Films that contain silicon: calculated mean nearest-neighbour distance and surface energy

For 13 films that contain silicon, the mean nearest-neighbour distance and surface energy were calculated with PET-OMat-S in UPET and are given in the table.

| crystal | crystal structure | film | mean nearest-neighbour distance (Å) | surface energy (J/m²) |
|---|---|---|---|---|
| NbReSi4(100) | C2/m | 7.9 Å | 2.53 | 1.80 |
| TiNiSi(100) | Pnma | 12.3 Å | 2.38 | 2.51 |
| TiNiSi2(100) | Pmmn | 7.7 Å | 2.35 | 1.28 |
| TiIrSi2(010) | Pmc2_1 | 4.7 Å | 2.44 | 1.37 |
| NiSi(100) | Pnma | 5.2 Å | 2.29 | 1.96 |
| Ta3Si4Ge2(001) | C222 | 20.0 Å | 2.60 | 2.07 |
| NiSi2(110) | fluorite | 11.5 Å | 2.31 | 1.10 |
| MoSi2(001) | I4/mmm | 15.7 Å | 2.57 | 2.12 |
| CoWSi(100) | Pnma | 9.0 Å | 2.34 | 3.22 |
| CrWSi4(100) | Cmmm | 6.7 Å | 2.49 | 1.94 |
| W2Si3Ge(010) | Amm2 | 9.2 Å | 2.56 | 1.85 |
| PdIrSi2(100) | Pmn2_1 | 5.2 Å | 2.37 | 1.67 |
| Ti2ZnSi(110) | Pmmm | 4.5 Å | 2.66 | 1.52 |

The table shows no clear relation between the mean nearest-neighbour distance and the surface energy. Among these crystals, the mean nearest-neighbour distance is largest for Ti2ZnSi(110) (2.66 Å) and smallest for NiSi(100) (2.29 Å).